## Maximum zone-centre phonon frequency without LO shift, bulk modulus, minimum optical phonon frequency and shear modulus for a set of crystals of space group Cm that contain nitrogen

The following table presents calculated values of the maximum zone-centre phonon frequency without LO shift, bulk modulus, minimum optical phonon frequency and shear modulus for 18 crystals of space group Cm that contain nitrogen. The calculations were performed in UPET 0.3.1 with PET-OMat-S.

| crystal | max. phonon at Γ, no LO shift (cm⁻¹) | bulk modulus (GPa) | min. optical phonon at Γ (cm⁻¹) | shear modulus (GPa) |
|---|---|---|---|---|
| Al4In2P5N | 510.5 | 77.2 | 54.16 | 36 |
| B5P4N | 891.8 | 172.4 | 166.76 | 136 |
| Al2PN | 664.7 | 119.0 | 98.50 | 66 |
| Sc2Al3InN6 | 718.7 | 187.6 | 100.92 | 119 |
| Ta5VC2N4 | 749.4 | 292.5 | 130.27 | 168 |
| TaMo5N6 | 598.2 | 350.7 | 99.36 | 153 |
| Y2Sc2InN5 | 531.0 | 163.4 | 109.30 | 106 |
| Al3Ga3As2N4 | 588.6 | 114.6 | 47.55 | 57 |
| YSc2AlN4 | 629.9 | 167.4 | 166.72 | 113 |
| Ta5NbC2N4 | 754.0 | 292.2 | 147.32 | 170 |
| Sc2AlInN4 | 626.5 | 192.1 | 144.91 | 119 |
| Al5AsP3N | 626.1 | 86.2 | 84.84 | 48 |
| W3Mo2N5 | 566.9 | 357.1 | 110.71 | 133 |
| Al4As2PN | 619.1 | 85.2 | 75.64 | 49 |
| Al3Ga3Bi2N4 | 687.8 | 89.8 | 50.79 | 48 |
| In5AsP3N | 464.8 | 61.6 | 46.39 | 32 |
| Zr2Hf2NbN5 | 524.2 | 253.4 | 90.97 | 122 |
| Nb3VC2N2 | 641.2 | 294.9 | 170.38 | 166 |

- The minimum optical phonon frequency ranges from 46.39 cm⁻¹ for In5AsP3N to 170.38 cm⁻¹ for Nb3VC2N2.
- On the whole, the shear modulus is higher where the minimum optical phonon frequency is higher.
- Compared with TaMo5N6, YSc2AlN4 has the higher minimum optical phonon frequency (166.72 cm⁻¹ against 99.36 cm⁻¹) and nevertheless the lower shear modulus (113 GPa against 153 GPa), contrary to the tendency.
- The 4 crystals that contain arsenic have a mean minimum optical phonon frequency of 63.61 cm⁻¹, against 117.22 cm⁻¹ for the remaining crystals.